Here I have collected lattice parameter a and formation energy for 14 crystals of space group R3m that contain phosphorus. All values were calculated with MACE-MPA-0+D3(BJ), using MACE 0.3.16.

| crystal | a (Å) | formation energy (eV/atom) |
|---|---|---|
| MnZnPCl | 3.952 | -0.399 |
| Al4SbAsP2 | 3.973 | -0.375 |
| Ca3AsPO8 | 5.402 | -2.806 |
| GeSnP2 | 3.761 | 0.108 |
| GePbP2 | 3.803 | 0.177 |
| In4SbAsP2 | 4.321 | -0.113 |
| Ga4SbAsP2 | 3.995 | -0.266 |
| Ga2AsP | 3.931 | -0.361 |
| Al2PN | 3.404 | -0.788 |
| In2AsP | 4.255 | -0.176 |
| Ga2In3As3P2 | 4.147 | -0.211 |
| In4AsP3 | 4.220 | -0.176 |
| Ga2PN | 3.514 | -0.289 |
| GePbAsP | 3.946 | 0.141 |

Knowing the formation energy of a crystal here says little about its lattice parameter a.